Table of minimum direct gap, volume per atom, maximum zone-centre phonon frequency without LO shift and density for crystals that contain indium

Below are 11 crystals that contain indium. Their minimum direct gap, volume per atom, maximum zone-centre phonon frequency without LO shift and density were computed at the LDA level with SIESTA.

| crystal | structure | minimum direct gap (eV) | volume per atom (Å³) | max. phonon at Γ, no LO shift (cm⁻¹) | density (g/cm³) |
|---|---|---|---|---|---|
| YInO3 | R32 | 2.79 | 13.37 | 592.76 | 6.25 |
| Al3InAs4 | P-43m | 1.40 | 23.84 | 368.25 | 4.31 |
| AlInAsP | P3m1 | 1.27 | 23.84 | 416.37 | 4.31 |
| LiInO2 | P4/nmm | 1.25 | 11.20 | 723.59 | 5.70 |
| InTlI2 | P4/mmm | 1.25 | 33.83 | 88.98 | 7.03 |
| In2CdO4 | spinel | 1.07 | 13.67 | 603.10 | 7.05 |
| ScInN2 | P4/mmm | 0.97 | 11.73 | 524.40 | 6.65 |
| InCuPI | I2_12_12_1 | 0.52 | 25.80 | 376.83 | 5.41 |
| AlInSbAs | Pmm2 | 0.26 | 27.98 | 332.65 | 5.02 |
| In2CuAgS4 | I-4 | 0.25 | 21.82 | 328.54 | 5.03 |
| InSe | P6_3/mmc | 0.21 | 28.43 | 235.81 | 5.66 |

There is a general trend between the maximum zone-centre phonon frequency without LO shift and the volume per atom. It is not strict, but a higher maximum zone-centre phonon frequency without LO shift mostly means a smaller volume per atom. InCuPI and In2CuAgS4 run against this tendency. Although InCuPI has the higher maximum zone-centre phonon frequency without LO shift (376.83 cm⁻¹, compared with 328.54 cm⁻¹ for In2CuAgS4), its volume per atom of 25.80 Å³ is larger than the 21.82 Å³ of In2CuAgS4. Consider only the 3 crystals that contain oxygen. Their mean maximum zone-centre phonon frequency without LO shift comes to 639.82 cm⁻¹. The remaining crystals give a mean of 333.98 cm⁻¹. The highest maximum zone-centre phonon frequency without LO shift in the table belongs to LiInO2, at 723.59 cm⁻¹. The lowest belongs to InTlI2, at 88.98 cm⁻¹.